# Density and mean nearest-neighbour distance for a set of crystals that contain iridium

We calculated the density and mean nearest-neighbour distance of 11 crystals that contain iridium with PET-OMat-S. The calculations used UPET 0.3.1. The table gives the results. The mean atomic mass comes from the chemical formula, not from the calculations. Calculations of this kind cannot confirm that each crystal can be made. Some of them exist only on paper.

```
crystal        structure  density (g/cm³)  mean nearest-neighbour distance (Å)  mean atomic mass (u)
Ba2CaIrO6          Fm-3m             6.61                               2.1945                 60.30
ZnIrP2               R3m             6.89                               2.2881                 79.89
NiIrSi2           Pmc2_1             9.57                               2.3438                 76.77
NiPd2IrGe2        P4/nmm            11.22                               2.4413                101.50
Co2Ir               P3m1            13.87                               2.5253                103.36
Al6Co3AgIr2        P-3m1             8.73                               2.5387                 69.25
LiIr3               Imm2            17.47                               2.6096                145.90
Pt2Ir2WMo3          Pmm2            17.04                               2.7451                155.79
NbIr3         Cu3Au type            18.33                               2.7782                167.39
LaIr2        cubic Laves            15.00                               2.8934                174.45
LaCdIr             P-62m            10.48                               2.9376                147.85
```

Mean nearest-neighbour distance and mean atomic mass mostly rise together. A larger mean nearest-neighbour distance usually comes with a higher mean atomic mass. An exception is Al6Co3AgIr2. Its mean nearest-neighbour distance of 2.5387 Å is larger than the 2.2881 Å of ZnIrP2. Its mean atomic mass of 69.25 u is lower than the 79.89 u of ZnIrP2. LaCdIr and NbIr3 also break the trend. LaCdIr has the larger mean nearest-neighbour distance (2.9376 Å vs. 2.7782 Å), yet its mean atomic mass is lower than that of NbIr3 (147.85 u vs. 167.39 u). The mean nearest-neighbour distance ranges from 2.1945 Å for Ba2CaIrO6 to 2.9376 Å for LaCdIr.